Values of formation energies for 9 crystals of space group I4/mmm. They were calculated in VASP with PBEsol. Unlike the other columns, the mean atomic mass is derived from the formula.

\begin{tabular}{lrr}
\hline
crystal & mean atomic mass (u) & formation energy (eV/atom) \\
\hline
Al7CuRu8 & 66.3 & -0.49 \\
Ta2Nb3CN4 & 70.9 & -1.06 \\
SrVPb2 & 138.2 & 0.08 \\
InPb4Te5 & 158.2 & -0.34 \\
Na2Sn5Bi & 106.1 & -0.15 \\
Nb2Au3 & 155.3 & -0.17 \\
GaRe3 & 157.1 & 0.26 \\
TaW2N3 & 98.4 & -0.46 \\
Sr5Pb3 & 132.5 & -0.38 \\
\hline
\end{tabular}

For formation energy, the top value is 0.26 eV/atom, for GaRe3. The bottom value is −1.06 eV/atom, for Ta2Nb3CN4. A higher mean atomic mass mostly goes with a higher formation energy in this table. An example that breaks the trend is InPb4Te5, whose mean atomic mass of 158.2 u is higher than the 138.2 u of SrVPb2, but whose formation energy of −0.34 eV/atom is lower than the 0.08 eV/atom of SrVPb2. The mean atomic mass is almost equal for InPb4Te5 (158.2 u) and GaRe3 (157.1 u). The formation energy is not: −0.34 eV/atom against 0.26 eV/atom.